Calculated electron affinity, band gap and ionisation energy of films with (010) faces

The following table holds calculated electron affinity, band gap and ionisation energy for 15 films with (010) faces. We run all calculations with PBE in VASP.

```
crystal          crystal structure                     film  electron affinity (eV)  band gap (eV)  ionisation energy (eV)
AlIn4As5(010)                   Cm                    4.3 Å                     3.6          1.624                     5.2
Al4GaSb4As(010)                 Cm                    8.7 Å                     4.0          0.839                     4.9
Al2O3(010)                    Pnnm                   19.4 Å                     4.2          3.216                     7.4
Pb6Se5S(010)                  C2/m                   13.1 Å                     3.8          0.940                     4.7
ZrTiO4(010)                     Pc                    5.0 Å                     4.4          3.210                     7.6
Ag2Te(010)                  P2_1/c                    4.5 Å                     3.9          0.389                     4.3
Ga2InN3(010)                  Imm2                    5.0 Å                     4.8          1.021                     5.8
Si3Ge3SnC(010)                  Cm                    3.8 Å                     4.2          0.719                     4.9
VInO4(010)                    P2/c                    5.7 Å                     5.9          1.966                     7.9
GaInS3(010)                     Cm                    5.8 Å                     4.3          1.915                     6.2
CuSbSe2(010)                  Pnma                   10.1 Å                     4.4          0.544                     4.9
ScInS3(010)                     Cm                    3.8 Å                     4.2          2.167                     6.4
Sc3AlN4(010)                  C2/m                    4.7 Å                     3.2          0.451                     3.6
AlGaB2N4(010)                    –  10 Å, Ga at the surface                     3.6          1.547                     5.1
Ga3InN4(010)                    Cm                    6.6 Å                     4.5          1.161                     5.6
```

The table places VInO4(010) at one end of the electron affinity range, with 5.9 eV, and Sc3AlN4(010) at the other, with 3.2 eV. Crystals with a larger electron affinity mostly have a higher ionisation energy as well. The tendency does not hold for Ga3InN4(010) and Al2O3(010). With 4.5 eV against 4.2 eV, Ga3InN4(010) has the larger electron affinity, yet its ionisation energy (5.6 eV) is lower than that of Al2O3(010) (7.4 eV).